For 17 crystals that contain strontium, the bulk modulus, minimum optical phonon frequency, density and Debye temperature given below were calculated with PET-OMAD-S using UPET.

```
crystal           structure  bulk modulus (GPa)  min. optical phonon at Γ (cm⁻¹)  density (g/cm³)  elastic Debye temperature (K)
SrPt2Si              P6_222               125.6                               38            10.59                          251.5
SrCd2Ge2             I4/mmm                49.6                               39             6.54                          190.9
Sr2Sn                  Pnma                24.6                               49             4.46                          182.7
SrGa2P2            P6_3/mmc                59.3                               50             4.39                          376.6
SrSnO3     cubic perovskite               152.7                               54             6.32                          530.8
BaSrAsI                 R3m                25.0                               54             4.73                          171.8
SrSn                   Cmcm                33.4                               54             5.11                          203.3
BaSrPI                  R3m                27.0                               56             4.41                          188.8
SrAuGe3                I4mm                69.6                               63             7.86                          208.5
SrAl4                I4/mmm                51.9                               65             2.99                          255.1
SrRh2           cubic Laves               125.7                               71             8.83                          282.4
Sr2Hg                I4/mmm                20.6                               72             5.61                          153.9
SrH2                   Pnma                38.6                               78             3.48                          362.8
SrZnPdSi2             I-4m2                88.6                               92             5.81                          375.3
NaSrSb         half-Heusler                22.4                              125             3.57                          171.0
SrB2C2               I4/mcm               133.3                              146             3.82                          721.7
NaSrAs         half-Heusler                29.8                              147             3.38                          231.6
```

Of all entries, the highest bulk modulus belongs to SrSnO3 (152.7 GPa) and the lowest bulk modulus to Sr2Hg (20.6 GPa). Where the Debye temperature is higher, the bulk modulus is usually higher too. One departure from the trend concerns SrH2 and SrAuGe3. The Debye temperature is 362.8 K for SrH2 and 208.5 K for SrAuGe3, while the bulk modulus is 38.6 GPa and 69.6 GPa respectively, so the bulk modulus of SrH2 is lower. The Debye temperature hardly distinguishes SrPt2Si from SrAl4, at 251.5 K and 255.1 K, whereas the bulk modulus differs clearly: 125.6 GPa against 51.9 GPa.